### Computed change in volume per atom, substitution energy and distance to the site's neighbours of point defects in crystals that contain silicon

The table lists change in volume per atom, substitution energy and distance to the site's neighbours for 14 point defects in crystals that contain silicon. I calculated all values with PBEsol in GPAW.

| crystal | crystal structure | defect | change in volume (%) | substitution energy (eV) | mean distance to neighbours (Å) |
|---|---|---|---|---|---|
| Si | I4_1/amd | Pb-doped, cell of 32 atoms | 3.90 | 1.151 | 2.853 |
| Co8Si7Ge | R3 | Au-doped, cell of 32 atoms | 2.81 | 2.688 | 2.633 |
| Si8Ge3C5 | P-4 | Sb-doped, cell of 32 atoms | 1.26 | 1.328 | 2.459 |
| ZrHfSi2O8 | I-4m2 | Al-doped, cell of 36 atoms | 1.10 | 2.862 | 1.740 |
| La2CuSi3 | P-6m2 | Sr-doped, cell of 24 atoms | 0.70 | 1.123 | 3.223 |
| SiGe2 | P3m1 | Ga-doped, cell of 36 atoms | 0.38 | 0.067 | 2.438 |
| Ba3SrSi8 | R32 | Zn-doped, cell of 24 atoms | 0.33 | 0.163 | 2.447 |
| Si7Ge | P-42m | As-doped, −2.25% biaxial strain in the (001) plane, cell of 32 atoms | 0.11 | 0.216 | 2.405 |
| SiGe7 | Amm2 | Al-doped, cell of 32 atoms | 0.09 | 0.302 | 2.472 |
| SiC | I4/mmm | N-doped, +2% biaxial strain in the (001) plane, cell of 32 atoms | 0.06 | -1.970 | 2.070 |
| Si5Ge2 | Imm2 | As-doped, cell of 28 atoms | -0.31 | 0.390 | 2.432 |
| SiGe5 | P3m1 | B-doped, cell of 36 atoms | -2.49 | 0.851 | 2.139 |
| Si3N4 | P6_3/m | B-doped, cell of 28 atoms | -2.57 | 2.583 | 1.605 |
| Si5Ge3 | Cm | B-doped, cell of 32 atoms | -3.02 | 0.704 | 2.053 |

A larger change in volume per atom tends to go with a larger distance to the site's neighbours, though not in every case. Compare Al-doped ZrHfSi2O8 and Al-doped SiGe7. The change in volume per atom of Al-doped ZrHfSi2O8 is larger (1.10 % against 0.09 %), but its distance to the site's neighbours, 1.740 Å, is smaller than that of Al-doped SiGe7, 2.472 Å. The distance to the site's neighbours is largest for Sr-doped La2CuSi3, with 3.223 Å, and smallest for B-doped Si3N4, with 1.605 Å. The energies assume neutral defects. Atoms added or removed come from or go to the pure elements.